# Table of Poisson's ratio, transverse speed of sound, band gap and Young's modulus for crystals of space group R-3m

Here you find 10 crystals of space group R-3m with their Poisson's ratio, transverse speed of sound, band gap and Young's modulus, each calculated with PBEsol in VASP.

```
crystal     Poisson's ratio  transverse speed of sound (km/s)  band gap (eV)  Young's modulus (GPa)
Cs4HgP2               0.305                              1.21            0.8                     17
K4CdP2                0.288                              1.98            0.9                     23
PbCN2                 0.367                              1.76            1.0                     51
YHg                   0.330                              1.62            0.0                     63
BaSrMn2F12            0.314                              2.38            2.2                     68
MgZnSe2               0.292                              2.57            0.3                     91
NaSbO2                0.280                              2.81            0.2                    105
MnPt                  0.344                              2.07            0.0                    166
ZrNiSi4               0.273                              4.01            0.0                    192
Zr2NbB6               0.160                              6.03            0.0                    545
```

The band gap and the Young's modulus mostly move in opposite directions: where the band gap is larger, the Young's modulus is usually lower. Compare BaSrMn2F12 and Cs4HgP2: the band gap is 2.2 eV for BaSrMn2F12 and 0.8 eV for Cs4HgP2, while the Young's modulus is 68 GPa and 17 GPa. So BaSrMn2F12 has the larger band gap but a higher Young's modulus.